The effective electron mass, minimum direct gap and mean nearest-neighbour distance of crystals that contain mercury

This table covers 13 crystals that contain mercury. The effective electron mass, minimum direct gap and mean nearest-neighbour distance shown for each were computed with PBE, and the runs were done in Quantum ESPRESSO 7.5.

| crystal | electron mass (mₑ) | minimum direct gap (eV) | mean nearest-neighbour distance (Å) |
|---|---|---|---|
| Hg4B3SbO10 (Cm) | 1.12 | 1.54 | 1.61 |
| Li6HgO4 (P4_2/nmc) | 0.54 | 1.84 | 1.96 |
| Sr2HgB2O6 (R-3m) | 0.36 | 1.18 | 1.72 |
| Ca2HgB2O6 (R-3m) | 0.34 | 1.00 | 1.68 |
| HgHF (half-Heusler) | 0.24 | 1.33 | 2.39 |
| Mg3HgS4 (P3m1) | 0.20 | 1.23 | 2.48 |
| Cs2CdHgCl6 (Fm-3m) | 0.18 | 0.42 | 2.89 |
| MgZn2HgS4 (P3m1) | 0.15 | 0.97 | 2.41 |
| Al2HgTe4 (I-4) | 0.14 | 1.08 | 2.69 |
| Cd3HgS4 (P-4m2) | 0.07 | 0.55 | 2.57 |
| ZnCdHgS3 (P3m1) | 0.07 | 0.46 | 2.47 |
| ZnHgS2 (P6_3mc) | 0.06 | 0.35 | 2.42 |
| Cd2HgS3 (P3m1) | 0.05 | 0.31 | 2.58 |

The effective electron mass spans from 0.05 mₑ for Cd2HgS3 to 1.12 mₑ for Hg4B3SbO10. There is a tendency for the effective electron mass and the minimum direct gap to rise together, so a larger effective electron mass usually comes with a larger minimum direct gap. Compare Sr2HgB2O6 and HgHF. The effective electron mass is larger for Sr2HgB2O6 (0.36 mₑ against 0.24 mₑ), but the minimum direct gap of Sr2HgB2O6 is smaller (1.18 eV against 1.33 eV), contrary to the trend. If we split the table, the 4 crystals that contain oxygen come to a mean effective electron mass of 0.59 mₑ, compared with 0.13 mₑ for the remaining ones.